**Surface energy and density of states near the Fermi level of films with (010) faces, computed values**

All surface energy and density of states near the Fermi level values for the 11 films with (010) faces below were calculated in VASP at the PBEsol level.

| crystal | crystal structure | film | surface energy (J/m²) | DOS within 0.2 eV of the Fermi level (states/eV per atom) |
|---|---|---|---|---|
| Ta3CN2(010) | Imm2 | 9.0 Å | 3.806 | 0.50 |
| WMo2(010) | C2/m | 6.6 Å | 3.366 | 0.99 |
| CoNiPt(010) | Imm2 | 7.2 Å | 2.590 | 1.40 |
| TaNb(010) | Cmmm | 11.6 Å | 2.456 | 1.37 |
| ZrTiNiSi3(010) | Amm2 | 5.6 Å | 2.055 | 1.04 |
| NiPtSiGe(010) | Pmc2_1 | 5.9 Å | 1.956 | 0.63 |
| MoP2(010) | Cmc2_1 | 5.6 Å | 1.564 | 0.61 |
| PtGe2(010) | Pnnm | 15.5 Å | 1.292 | 0.45 |
| Al3Ag(010) | R-3m | 8.7 Å | 1.067 | 0.36 |
| Ga3Bi2As(010) | Imm2 | 13.0 Å | 0.410 | 0.04 |
| Ag2Te(010) | P2_1/c | 8.8 Å | 0.330 | 0.10 |

At one end of the range stands Ta3CN2(010), whose surface energy of 3.806 J/m² is the highest in the table, and at the other end Ag2Te(010), with 0.330 J/m². The density of states near the Fermi level and the surface energy tend to rise together: where the density of states near the Fermi level is higher, the surface energy is mostly higher too. ZrTiNiSi3(010) and Ta3CN2(010) go against this: ZrTiNiSi3(010) has the higher density of states near the Fermi level of the two (1.04 states/eV per atom against 0.50 states/eV per atom), yet its surface energy is lower (2.055 J/m² against 3.806 J/m²).